## Density of states near the Fermi level and lattice parameter a in crystals of space group P3m1, calculated values

Each row gives one of 15 crystals of space group P3m1, with the density of states near the Fermi level and lattice parameter a calculated with LDA in GPAW. The calculations do not establish that each of these crystals can be made, and some exist only on paper.

| crystal | DOS within 0.2 eV of the Fermi level (states/eV per atom) | a (Å) |
|---|---|---|
| Tl3CoAu | 0.41 | 4.610 |
| GaInSbAs | 0.12 | 4.250 |
| Al3NiRhIr | 0.52 | 4.148 |
| Al3NiIrRu | 0.44 | 4.139 |
| AlInSbN | 0.23 | 3.831 |
| Co2NiSi2 | 0.73 | 3.725 |
| Si2GeC | 0.19 | 3.421 |
| Ta2GeSnC2 | 0.54 | 3.359 |
| Ti2SiGe3 | 0.45 | 3.353 |
| AlBBiAs | 0.37 | 3.311 |
| CdCuO2 | 0.73 | 3.269 |
| Re2Te2SeS | 0.75 | 3.236 |
| B2SbN | 0.23 | 3.144 |
| TaNbCrC3 | 0.57 | 3.083 |
| InAu2Pd | 0.35 | 3.010 |

The largest lattice parameter a is found for Tl3CoAu and the smallest for InAu2Pd, with 4.610 Å and 3.010 Å. The lattice parameter a and the density of states near the Fermi level vary here without a clear connection. With almost equal lattice parameter a, 3.421 Å for Si2GeC and 3.359 Å for Ta2GeSnC2, the two differ clearly in density of states near the Fermi level: 0.19 states/eV per atom against 0.54 states/eV per atom. Averaged over the 3 crystals that contain nickel, the lattice parameter a is 4.004 Å, against 3.490 Å for the rest.